**Calculated lattice parameter c and band gap of crystals of space group R3c**

Listed below are the lattice parameter c and band gap of 11 crystals of space group R3c, as calculated with r2SCAN in GPAW 26.7.0. Mean atomic masses are derived from the formulas and do not come from the calculations.

```
crystal	mean atomic mass (u)	c (Å)	band gap (eV)
RuBiO3	71.6	12.74	0.00
VCrO3	30.2	13.65	0.48
TiRuO3	39.4	14.95	0.63
GaInS3	56.1	17.14	0.78
InFeO3	43.7	14.12	1.14
AlFeO3	26.2	13.25	1.23
AlInS3	47.6	16.93	2.17
ZnGeO3	37.2	13.05	2.35
AlBiO3	56.8	13.41	3.47
ScBiO3	60.4	14.44	3.60
MgHfO3	50.2	14.22	5.90
```

Knowing the lattice parameter c of a crystal here says little about its band gap.